Work function and net spin moment per atom for a set of films that contain iron

The table lists the work function and net spin moment per atom of 10 films that contain iron, calculated with PW91 in SIESTA. The crystal structures come from an earlier relaxation with PBEsol.

| crystal | crystal structure | film | work function (eV) | net moment per atom (μB) |
|---|---|---|---|---|
| CsFe2As2(101) | I4/mmm | 3.6 Å | 3.804 | 0.904 |
| InFeCo2(110) | Heusler | 6.2 Å | 4.383 | 1.351 |
| FeGe(001) | P2_13 | 4.6 Å | 4.501 | 1.041 |
| Fe3Pt(111) | Cu3Au type | 4.2 Å | 4.601 | 2.265 |
| FeNi3(100) | I4/mmm | 3.5 Å | 4.506 | 1.281 |
| FeMo2(11-20) | CdI2 type | 10.9 Å | 4.305 | 0.834 |
| FeCo3Ni3Pd2(11-20) | – | 8 Å, Fe at the surface | 3.780 | 1.267 |
| FeCoIr(0001) | – | 12 Å, Ir at the surface | 5.252 | 1.332 |
| FeCoPd(0001) | – | 12 Å, Pd at the surface | 4.847 | 1.531 |
| GaFe3(0001) | P6_3/mmc | 6.2 Å | 4.661 | 1.786 |

The work function mostly rises with the net spin moment per atom: a larger net spin moment per atom tends to mean a larger work function. Exceptions exist. For Fe3Pt(111), the net spin moment per atom is 2.265 μB and the work function 4.601 eV, for FeCoIr(0001) they are 1.332 μB and 5.252 eV, so the net spin moment per atom of Fe3Pt(111) is larger while its work function is smaller. The tendency also fails for InFeCo2(110) and FeNi3(100): with 1.351 μB against 1.281 μB, InFeCo2(110) has a larger net spin moment per atom, while its work function of 4.383 eV is smaller than FeNi3(100)'s 4.506 eV. Of all entries, Fe3Pt(111) has the largest net spin moment per atom (2.265 μB) and FeMo2(11-20) the smallest (0.834 μB).